The table lists the mean nearest-neighbour distance, bulk modulus, formation energy and density of 7 crystals that contain zinc. All values were calculated with LDA in SIESTA.

| crystal | structure | mean nearest-neighbour distance (Å) | bulk modulus (GPa) | formation energy (eV/atom) | density (g/cm³) |
|---|---|---|---|---|---|
| ZnCdHg2Te4 | P-42m | 2.71 | 48.2 | -0.150 | 7.0 |
| Zn3CdTe2SeS | P3m1 | 2.49 | 58.7 | -0.385 | 5.5 |
| MgZnSe2 | R3m | 2.45 | 63.2 | -0.904 | 4.4 |
| Zn4Hg2Te3Se3 | P3m1 | 2.51 | 65.0 | -0.291 | 6.8 |
| ZnCdHgSe3 | P3m1 | 2.51 | 66.5 | -0.390 | 6.7 |
| ZnCu3S4 | P-43m | 2.23 | 96.6 | -0.360 | 4.6 |
| ZnS | NiAs type | 2.51 | 109.0 | -0.669 | 5.1 |

In most cases, a higher formation energy comes with a higher density. ZnCu3S4 and ZnCdHgSe3 break the pattern. The formation energy is -0.360 eV/atom for ZnCu3S4 and -0.390 eV/atom for ZnCdHgSe3. The density is 4.6 g/cm³ for ZnCu3S4 and 6.7 g/cm³ for ZnCdHgSe3, so that of ZnCu3S4 is lower. Of all crystals here, ZnCdHg2Te4 has the highest formation energy, with -0.150 eV/atom. At the other end is MgZnSe2, with -0.904 eV/atom.

The volumes given by LDA are usually a little too small, and the densities a little too high.